**Outward shift of the neighbours, defect formation energy and maximum shift of a host atom of tellurium vacancies**

The table below lists the outward shift of the neighbours, defect formation energy and maximum shift of a host atom of 14 tellurium vacancies, calculated with PBE+D3(BJ) in VASP 6.6.1.

```
crystal	crystal structure	defect	mean outward shift of neighbours (Å)	defect formation energy (eV)	max. shift of a host atom (Å)
Te	C2	Te vacancy (site 2 of 2), −2% biaxial strain in the (11-20) plane, cell of 23 atoms	-0.12	1.0	0.241
BiSb3Te5S	Cm	Te vacancy (site 3 of 5), cell of 29 atoms	-0.23	1.4	0.254
Sb2Te3	Pnma	Te vacancy (site 2 of 3), cell of 39 atoms	-0.05	1.4	0.188
BiSbTe3	Cm	Te vacancy (site 9 of 9), cell of 29 atoms	-0.18	1.5	0.392
WMoTeS3	P3m1	Te vacancy (site 2 of 2), cell of 35 atoms	-0.07	1.6	0.095
Sb4Te5Se	R-3m	Te vacancy (site 1 of 3), cell of 29 atoms	-0.16	1.7	0.259
TaNbTe2S2	P-6m2	Te vacancy, cell of 23 atoms	-0.25	1.9	0.279
W4Te3S5	Pm	Te vacancy (site 1 of 3), cell of 23 atoms	-0.13	2.2	0.169
WMoTe2S2	P3m1	Te vacancy (next to 3 W), cell of 23 atoms	-0.10	2.3	0.123
PtTeSe	P3m1	Te vacancy, cell of 26 atoms	0.02	2.5	0.094
Hf4Te3Se3S2	P3m1	Te vacancy (site 3 of 3), cell of 35 atoms	0.31	2.7	0.347
TaTe2	C2/m	Te vacancy (site 1 of 3), cell of 26 atoms	-0.02	2.8	0.151
HfTeSe	P3m1	Te vacancy, cell of 26 atoms	0.28	2.8	0.287
ZrHf3Te3Se5	Pm	Te vacancy (site 2 of 3), cell of 23 atoms	0.03	3.1	0.050
```

The largest outward shift of the neighbours belongs to the Te vacancy in Hf4Te3Se3S2, and the smallest to the Te vacancy in TaNbTe2S2. Crystals with a higher defect formation energy mostly have a larger outward shift of the neighbours as well. The Te vacancy in TaNbTe2S2 does not fit this tendency. Its defect formation energy is higher than that of the Te vacancy in Te (1.9 eV against 1.0 eV), yet its outward shift of the neighbours is smaller (-0.25 Å against -0.12 Å). The Te vacancy in W4Te3S5 and the Te vacancy in Sb2Te3 are a further exception. The Te vacancy in W4Te3S5 has the higher defect formation energy (2.2 eV against 1.4 eV), yet its outward shift of the neighbours is smaller (-0.13 Å against -0.05 Å). Splitting the table helps here: 3 crystals contain hafnium, with a mean outward shift of the neighbours of 0.21 Å, against -0.12 Å for the others. All defects here are neutral. Their energies refer to atoms exchanged with the pure elements.